Here are 17 crystals of space group P-1 with their longitudinal speed of sound and formation energy. Every value comes from a PET-OMAD-S calculation in UPET.

| crystal | longitudinal speed of sound (km/s) | formation energy (eV/atom) |
|---|---|---|
| RhSb2Se8 | 3.4 | -0.154 |
| WSnTe2Se2 | 2.6 | -0.131 |
| TaNbRe2Si8 | 6.6 | -0.487 |
| RuAs4 | 5.4 | -0.187 |
| Tl2SnSe3 | 1.8 | -0.340 |
| Sc3Al2InN6 | 8.6 | -1.370 |
| Sc2Al3GaN6 | 9.6 | -1.312 |
| Rh2SbSe8 | 3.8 | -0.277 |
| La3SiI5 | 1.9 | -1.302 |
| RuSb4 | 4.3 | -0.046 |
| CuIr | 4.3 | 0.450 |
| ZrHfSi4 | 6.2 | -0.714 |
| ZrHfPb4 | 2.9 | -0.014 |
| Si4GeC | 7.8 | 0.097 |
| La3GeI5 | 2.0 | -1.309 |
| In2AuSb2 | 2.8 | -0.052 |
| Sb4Te3Se3 | 2.9 | -0.184 |

Plot formation energy against longitudinal speed of sound for this set and you get a scatter without an obvious trend. CuIr has the highest formation energy in the table, 0.450 eV/atom, while Sc3Al2InN6 has the lowest, -1.370 eV/atom.